# Defect formation energy and outward shift of the neighbours of point defects in crystals that contain nitrogen

We calculated the defect formation energy and outward shift of the neighbours of 12 point defects in crystals that contain nitrogen with PBE, using VASP. The results are listed below.

| crystal | crystal structure | defect | defect formation energy (eV) | mean outward shift of neighbours (Å) |
|---|---|---|---|---|
| Al6As3PN2 | P31m | P-on-N antisite, cell of 36 atoms | 0.4 | 0.331 |
| Sc6AlInN8 | Pmmm | Sc vacancy (site 1 of 3), cell of 31 atoms | 8.5 | 0.154 |
| Mg2SiGeN4 | Pc | Ge-on-Mg antisite (site 2 of 2), cell of 32 atoms | 4.1 | 0.142 |
| YScAlN3 | P3m1 | Sc vacancy, cell of 23 atoms | 9.1 | 0.124 |
| TiWN2 | Cm | Ti vacancy (site 1 of 2), cell of 23 atoms | 3.3 | 0.093 |
| Ti4Al2CN | P-3m1 | Ti vacancy (next to 3 N), cell of 31 atoms | 3.5 | 0.086 |
| ZrN | NiAs type | N vacancy, cell of 35 atoms | -0.2 | 0.043 |
| Mg2Mn2N | P4/mmm | Mn vacancy (10-fold site), cell of 29 atoms | 1.5 | 0.038 |
| Ga2InN3 | P3m1 | N vacancy (site 3 of 6), cell of 35 atoms | 2.5 | -0.009 |
| Zr2HfN3 | P-3m1 | Hf-on-Zr antisite (site 2 of 2), cell of 36 atoms | 0.0 | -0.022 |
| Al2GaIn3N6 | Cm | Ga-on-In antisite (site 1 of 3), cell of 36 atoms | -1.1 | -0.150 |
| Si3GeSn2N8 | C2 | Ge-on-Sn antisite, cell of 28 atoms | -0.7 | -0.154 |

The defect formation energy ranges from -1.1 eV for the Ga-on-In antisite in Al2GaIn3N6 to 9.1 eV for the Sc vacancy in YScAlN3. There is a tendency for the outward shift of the neighbours to be larger when the defect formation energy is higher.

The Ti vacancy in Ti4Al2CN and the P-on-N antisite in Al6As3PN2 go against this tendency. The Ti vacancy in Ti4Al2CN has the higher defect formation energy (3.5 eV against 0.4 eV), yet its outward shift of the neighbours is smaller: 0.086 Å against 0.331 Å. The N vacancy in Ga2InN3 is another exception: it has the higher defect formation energy (2.5 eV against -0.2 eV for the N vacancy in ZrN), yet its outward shift of the neighbours is smaller (-0.009 Å against 0.043 Å).